Calculated shear modulus, volume per atom and bulk modulus for crystals that contain tantalum

Here, 11 crystals that contain tantalum are listed with their shear modulus, volume per atom and bulk modulus. Each value was computed with PBE in the unnamed plane-wave code.

```
crystal	shear modulus (GPa)	volume per atom (Å³)	bulk modulus (GPa)
TaW2MoN4 (P3m1)	218.50	10.37	354
TaRuN2 (P-3m1)	125.37	10.42	305
TaN (rock salt)	106.63	10.77	331
Ta3WMoC5 (Imm2)	196.46	10.91	333
Ta2NbCN2 (Pm)	162.13	11.79	282
TaAlCo2 (P4/mmm)	93.05	12.90	200
Ba2TaAlO6 (P4/mmm)	104.26	13.15	155
TaNbP2 (Pc)	118.96	15.94	197
TaCuO3 (Cmcm)	14.68	16.66	50
Ta3Mo (Fm-3m)	64.13	17.53	210
TaAs (I4_1md)	99.59	17.59	176
```

Of all crystals in the table, TaW2MoN4 has the highest shear modulus, at 218.50 GPa. TaCuO3 has the lowest shear modulus, at 14.68 GPa. Crystals with a higher shear modulus tend to have a smaller volume per atom. This is a general trend and not a strict rule.

Comparing Ta3WMoC5 and TaRuN2 shows an exception. The shear modulus is higher for Ta3WMoC5 (196.46 GPa) than for TaRuN2 (125.37 GPa). The volume per atom, however, is larger for Ta3WMoC5 (10.91 Å³) than for TaRuN2 (10.42 Å³). Of the crystals in the table, 3 contain molybdenum. Their mean shear modulus is 159.70 GPa. The mean shear modulus of all others is 103.08 GPa. Densities from PBE are usually slightly too low. This is because its volumes are slightly larger than measured. Calculations of this kind do not show whether all of these crystals can be made. Some of them exist only on paper.